# The formation energy, volume per atom and density of crystals of space group P6_3/mmc that contain magnesium, as calculated

For 15 crystals of space group P6_3/mmc that contain magnesium, I calculated the formation energy, volume per atom and density with PBEsol in VASP, and the results are in the table below. Keep in mind that the mean atomic mass comes from the formula, not from the calculations.

| crystal | formation energy (eV/atom) | volume per atom (Å³) | density (g/cm³) | mean atomic mass (u) |
|---|---|---|---|---|
| Mg3Be | 0.2446 | 18.29 | 1.86 | 20.48 |
| Mg3Pb | -0.0728 | 23.27 | 5.00 | 70.03 |
| MgSn3 | -0.0771 | 24.91 | 6.34 | 95.11 |
| Li2MgCd | -0.0882 | 20.77 | 3.01 | 37.65 |
| YbMg2 | -0.0889 | 27.24 | 4.50 | 73.89 |
| MgCuSb | -0.1177 | 20.02 | 5.80 | 69.87 |
| Mg3Ag | -0.1246 | 19.50 | 3.85 | 45.20 |
| Li2MgPb | -0.2516 | 22.06 | 4.62 | 61.35 |
| Li2MgSn | -0.3425 | 21.26 | 3.06 | 39.22 |
| Mg2CdPt | -0.4382 | 19.23 | 7.69 | 89.03 |
| Mg3Pt2 | -0.5272 | 19.67 | 7.82 | 92.62 |
| MgCrN2 | -0.9001 | 8.46 | 5.12 | 26.08 |
| MgWN2 | -1.0878 | 9.64 | 10.17 | 59.04 |
| MgMoN2 | -1.0883 | 9.56 | 6.44 | 37.07 |
| RbMgBO3 | -2.3613 | 11.56 | 4.04 | 28.10 |

On the whole, the volume per atom rises with the formation energy in this table. Compare Mg3Be with Li2MgPb. The formation energy of Mg3Be is higher (0.2446 eV/atom against -0.2516 eV/atom), and still its volume per atom of 18.29 Å³ is smaller than that of Li2MgPb, which is 22.06 Å³. A mean formation energy of -1.0254 eV/atom holds for the 3 crystals that contain nitrogen, compared with -0.3538 eV/atom for the others. In the series MgCrN2 -0.9001 eV/atom, MgMoN2 -1.0883 eV/atom, MgWN2 -1.0878 eV/atom, only one element changes, moving down its group, but the formation energy does not move in one direction.